Table of surface energy and mean nearest-neighbour distance for films that contain germanium

Calculations with PET-OMAD-S in UPET give the surface energy and mean nearest-neighbour distance of the 9 films that contain germanium shown in the table.

| crystal | crystal structure | film | surface energy (J/m²) | mean nearest-neighbour distance (Å) |
|---|---|---|---|---|
| RuGe(001) | P2_13 | 4.9 Å | 1.457 | 2.406 |
| SiGe4C3(11-20) | P3m1 | 6.7 Å | 1.050 | 1.927 |
| ZnGeAsP(11-20) | R3m | 7.8 Å | 0.704 | 2.312 |
| PtGe2(100) | Pnnm | 14.4 Å | 1.618 | 2.464 |
| NbIrGe(001) | Pnma | 3.7 Å | 2.093 | 2.514 |
| MgGeSb2(11-20) | P3m1 | 4.4 Å | 0.328 | 2.602 |
| PtGe(100) | Pnma | 5.7 Å | 1.452 | 2.464 |
| Ge3N4(0001) | P6_3/m | 7.7 Å | 2.099 | 1.794 |
| MoSiGe(010) | P2_1/m | 5.1 Å | 2.234 | 2.490 |

The mean nearest-neighbour distance ranges from 1.794 Å for Ge3N4(0001) to 2.602 Å for MgGeSb2(11-20). No consistent connection between surface energy and mean nearest-neighbour distance appears in the table.